The table lists 13 crystals of space group C2/m with their mean nearest-neighbour distance and minimum direct gap. We calculated these values with r2SCAN, using the unnamed plane-wave code. The mean atomic mass column requires no calculation. The formula alone determines it.

```
crystal,mean nearest-neighbour distance (Å),mean atomic mass (u),minimum direct gap (eV)
Pb7Se2S5,2.9984,126,0.68
Cd4PbSe5,2.8334,105,1.34
Sc2Ge3Te3Se3,2.7737,84,0.65
Zn2Pb3Te4Se,2.7320,134,0.61
CsCu3S2,2.4696,65,1.00
Y4PIO4,2.3982,58,1.13
Ce3ZrO8,2.2653,53,2.26
Sr4TaAlO8,2.1063,49,3.65
Hf3GeO8,1.9750,61,3.03
MgTa2O6,1.8802,54,5.03
AlGaO3,1.8009,29,4.43
LuCN,1.6805,67,1.60
MgC2,1.5703,16,4.03
```

Crystals with a higher mean atomic mass tend to have a smaller minimum direct gap. The trend is not strict. Cd4PbSe5 and CsCu3S2 run against this trend. Cd4PbSe5 has the higher mean atomic mass (105 u against 65 u). Yet its minimum direct gap is larger (1.34 eV against 1.00 eV).

MgTa2O6 and Sr4TaAlO8 form one more exception. The higher mean atomic mass belongs to MgTa2O6 (54 u, compared with 49 u for Sr4TaAlO8). The minimum direct gap of MgTa2O6, at 5.03 eV, is larger than the 3.65 eV found for Sr4TaAlO8. Averaged over the 4 crystals that contain selenium, the minimum direct gap is 0.82 eV. The other crystals give a mean of 2.91 eV. Consider Ce3ZrO8 and MgTa2O6. Their mean atomic masses are close (53 u and 54 u). Their minimum direct gaps are clearly different (2.26 eV and 5.03 eV). The minimum direct gap reaches its maximum of 5.03 eV for MgTa2O6. Its minimum, 0.61 eV, belongs to Zn2Pb3Te4Se.